### Calculated density and mean nearest-neighbour distance of crystals of three elements

Using r2SCAN in VASP, we calculated the density and mean nearest-neighbour distance of 12 crystals of three elements, and the results are collected in the table below. The mean atomic mass in the table is not a calculated result, but follows directly from each formula.

```
crystal	mean atomic mass (u)	density (g/cm³)	mean nearest-neighbour distance (Å)
GaAl3N4 (R-3m)	26	5.039	2.033
MgCd2O3 (P3m1)	50	5.535	2.082
W2MoN3 (Amm2)	84	13.702	2.179
Ta6NbC7 (R-3m)	90	13.416	2.231
Ni8SiGe3 (P-6m2)	60	8.754	2.349
V2CoSe4 (C2/m)	68	6.729	2.415
TiHg2Se4 (I-4)	109	6.467	2.489
TaNbAs2 (Pmm2)	106	10.054	2.623
Hg6Sb3As (R-3m)	164	8.983	2.827
YHf2Nb (Pmm2)	135	9.682	3.064
NaSrAs (half-Heusler)	62	3.303	3.117
Sn5PbTe6 (C2/m)	131	6.607	3.176
```

- No crystal in the table has a mean nearest-neighbour distance above that of Sn5PbTe6, which comes to 3.176 Å, and none falls below that of GaAl3N4, at 2.033 Å.
- A higher mean atomic mass tends to go with a larger mean nearest-neighbour distance in this table.
- One pair that breaks the pattern is TiHg2Se4 and NaSrAs. Although TiHg2Se4 has a higher mean atomic mass (109 u, compared with 62 u for NaSrAs), its mean nearest-neighbour distance is smaller (2.489 Å, compared with 3.117 Å).